### Transverse speed of sound, volume per atom and maximum zone-centre phonon frequency without LO shift across crystals that contain gold

The table lists the transverse speed of sound, volume per atom and maximum zone-centre phonon frequency without LO shift of 11 crystals that contain gold, all calculated with PET-OMAD-S in UPET 0.3.1.

```
crystal,structure,transverse speed of sound (km/s),volume per atom (Å³),"max. phonon at Γ, no LO shift (cm⁻¹)"
AuPd3,Cu3Au type,1.7,15.122,209.11
Ga3In2AuAs6,P3m1,1.8,24.709,253.62
GaAuSnS4,I-4,1.8,22.920,342.56
AuRh3,Cmmm,2.8,14.271,237.80
AuPdSnSb,P3m1,1.6,21.230,187.99
TiAlAu,half-Heusler,2.8,18.411,283.10
AuPdSn8,C222,1.2,24.129,157.07
ScAuGe,half-Heusler,2.1,19.835,230.07
CuAuSn,I4/mmm,1.6,17.676,178.91
Al2CuAu,P2/m,2.4,14.774,358.67
Au2Bi,cubic Laves,1.3,20.818,187.52
```

The 4 crystals that contain tin have a mean transverse speed of sound of 1.6 km/s, the others one of 2.1 km/s. In most pairs of crystals, the one with the higher maximum zone-centre phonon frequency without LO shift also has the higher transverse speed of sound. An exception appears between GaAuSnS4 (maximum zone-centre phonon frequency without LO shift 342.56 cm⁻¹, transverse speed of sound 1.8 km/s) and AuRh3 (maximum zone-centre phonon frequency without LO shift 237.80 cm⁻¹, transverse speed of sound 2.8 km/s). The maximum zone-centre phonon frequency without LO shift is higher for GaAuSnS4, but its transverse speed of sound is lower.